We calculated the density of states near the Fermi level and maximum atomic spin moment of 15 point defects in crystals that contain iron. The method was HSE06, and the program was the unnamed code. Before these calculations, all structures had been relaxed with r2SCAN.

```
crystal       crystal structure                                      defect  DOS within 0.4 eV of the Fermi level (states/eV per atom)  max. spin moment of an atom (μB)
BaFeO3                 P6_3/mmc                  Co-doped, cell of 30 atoms                                                       0.01                             4.050
Ba3FeBi2O9                P-3m1  O vacancy (next to 2 Bi), cell of 29 atoms                                                       0.07                             3.919
FePt3                    P4/mmm                  Ag-doped, cell of 32 atoms                                                       0.44                             3.900
Sr2Fe2Se2OF2             I4/mmm                Sr vacancy, cell of 35 atoms                                                       0.01                             3.818
FeIr4                      I4/m                  Cu-doped, cell of 30 atoms                                                       0.54                             3.627
FeNi3                Cu3Au type                  Pd-doped, cell of 32 atoms                                                       0.26                             3.492
FeCo2Si                 Heusler                  Ge-doped, cell of 32 atoms                                                       0.11                             3.314
AlFeCo2                 Heusler                  Ga-doped, cell of 32 atoms                                                       0.43                             3.168
Fe                          fcc                  Au-doped, cell of 27 atoms                                                       0.57                             3.160
GaFe3                  P6_3/mmc    far pair of Ni dopants, cell of 24 atoms                                                       0.36                             3.034
ZrFe4P2                P4_2/mnm                Fe vacancy, cell of 27 atoms                                                       0.34                             2.963
Fe6Ge2B                   P-62m                  Pb-doped, cell of 27 atoms                                                       0.36                             2.962
Fe2B                     I4/mcm                   C-doped, cell of 24 atoms                                                       0.30                             2.900
Fe5SiB2                  I4/mcm                  Ni-doped, cell of 32 atoms                                                       0.29                             2.877
FeGe2                    I4/mcm                  As-doped, cell of 24 atoms                                                       0.24                             2.649
```

For these crystals, the density of states near the Fermi level and the maximum atomic spin moment do not seem to be related. The density of states near the Fermi level averages 0.03 states/eV per atom over the 3 crystals that contain oxygen. Over the other crystals it averages 0.35 states/eV per atom.